This log entry collects the maximum shift of a host atom, outward shift of the neighbours and defect formation energy of 7 point defects in crystals that contain oxygen, calculated at the SevenNet-0+D3(BJ) level in SevenNet 0.13.0.

```
crystal,crystal structure,defect,max. shift of a host atom (Å),mean outward shift of neighbours (Å),defect formation energy (eV)
MgZn5O6,P3m1,"Zn vacancy (site 3 of 5), cell of 35 atoms",0.425,0.28,5.5
AlInO3,P6_3/mmc,"O vacancy (3-fold site), cell of 29 atoms",0.126,0.13,6.7
MgAl2SiO6,P-3m1,"Mg-on-Al antisite, cell of 40 atoms",0.121,0.11,3.1
BaSn2PbO6,Amm2,"Pb-on-Sn antisite, cell of 30 atoms",0.223,0.06,2.8
KTaO3,cubic perovskite,"K vacancy, cell of 34 atoms",0.031,0.02,4.0
Zn2AlGa3O8,R-3m,"Al-on-Zn antisite, cell of 28 atoms",0.151,-0.14,-1.9
LiNO3,R-3c,"N vacancy, cell of 39 atoms",1.234,-0.36,3.1
```

Plotted against each other, maximum shift of a host atom and defect formation energy scatter without a clear trend in this set. Of all entries, the N vacancy in LiNO3 comes out with the largest maximum shift of a host atom (1.234 Å) and the K vacancy in KTaO3 with the smallest maximum shift of a host atom (0.031 Å).